### Density and volume per atom of crystals that contain molybdenum

For 8 crystals that contain molybdenum, the density and volume per atom were calculated with PBE, using the unnamed plane-wave code, and the results are collected in the following table. The mean atomic mass follows from the formula and is therefore not a calculated result.

```
crystal           density (g/cm³)  mean atomic mass (u)  volume per atom (Å³)
Li2Mo3Sb (P-6m2)              3.2                 70.58                  36.6
MoSe3 (P-62m)                 4.7                 83.22                  29.1
V2MoSe6 (P-3m1)               5.5                 74.63                  22.7
VMo3S8 (R-3m)                 3.7                 49.61                  22.0
Mo6H (P-4m2)                  9.8                 82.39                  14.0
MoS (CsCl type)               7.8                 64.00                  13.6
MoSi2 (Fddd)                  6.2                 50.71                  13.6
BeMo (NiAs type)              7.1                 52.48                  12.3
```

In general, a larger volume per atom goes together with a lower density. Mo6H and BeMo form an exception: with volume per atom values of 14.0 Å³ and 12.3 Å³, the density of Mo6H (9.8 g/cm³) is higher than that of BeMo (7.1 g/cm³).

Its atoms being heavier on average (82.39 u against 52.48 u), Mo6H is the denser of the two, even though its volume per atom is larger than that of BeMo. Li2Mo3Sb shows the largest volume per atom in the table (36.6 Å³), while the smallest belongs to BeMo (12.3 Å³).